## Bulk modulus and mean nearest-neighbour distance of crystals of two elements

Values of bulk modulus and mean nearest-neighbour distance for 15 crystals of two elements follow. They were calculated with SG4 in VASP.

| crystal | bulk modulus (GPa) | mean nearest-neighbour distance (Å) |
|---|---|---|
| InO (I4/mmm) | 90.99 | 2.1969 |
| ReO3 (ReO3 type) | 258.13 | 1.8837 |
| HgS (zinc blende) | 59.40 | 2.5490 |
| HgSe (zinc blende) | 50.68 | 2.6610 |
| WMo (CsCl type) | 304.08 | 2.7241 |
| WMo3 (Fm-3m) | 291.59 | 2.7184 |
| SnO2 (rutile) | 189.42 | 2.0674 |
| InAs (zinc blende) | 56.22 | 2.6345 |
| Mg2C (antifluorite) | 96.25 | 2.3462 |
| TeO3 (R-3c) | 97.12 | 1.9328 |
| SnO2 (Pbca) | 164.41 | 2.0539 |
| SnO2 (I4_1/amd) | 150.70 | 2.0656 |
| InSb (zinc blende) | 42.98 | 2.8210 |
| Be2C (antifluorite) | 207.48 | 1.8651 |
| W3Mo (Fm-3m) | 315.56 | 2.7297 |

The mean nearest-neighbour distance does not follow the bulk modulus in any clear way here.